# Crystals of space group R3m: mean nearest-neighbour distance, effective hole mass and band gap

This table holds calculated values for 7 crystals of space group R3m. It gives their mean nearest-neighbour distance, effective hole mass and band gap. PBE in the unnamed code was used.

```
crystal     mean nearest-neighbour distance (Å)  hole mass (mₑ)  band gap (eV)
Al3GaInAs5                                2.495            0.14           0.33
Al5Sb2As3                                 2.523            0.21           0.50
AlGaAsP                                   2.409            0.21           1.07
Ge4TeSe3                                  2.685            0.30           0.32
MgMnSe2                                   2.558            0.32           0.74
Sc2Zn2CdO6                                2.037            0.89           1.29
BaMgTi2O6                                 1.960            1.50           2.67
```

The band gap and the mean nearest-neighbour distance tend to move in opposite directions. A larger band gap mostly goes with a smaller mean nearest-neighbour distance. The tendency does not hold for MgMnSe2 and Al3GaInAs5. The band gap of MgMnSe2 is larger (0.74 eV, against 0.33 eV for Al3GaInAs5). Its mean nearest-neighbour distance is larger (2.558 Å, against 2.495 Å). The band gap ranges from 0.32 eV for Ge4TeSe3 to 2.67 eV for BaMgTi2O6.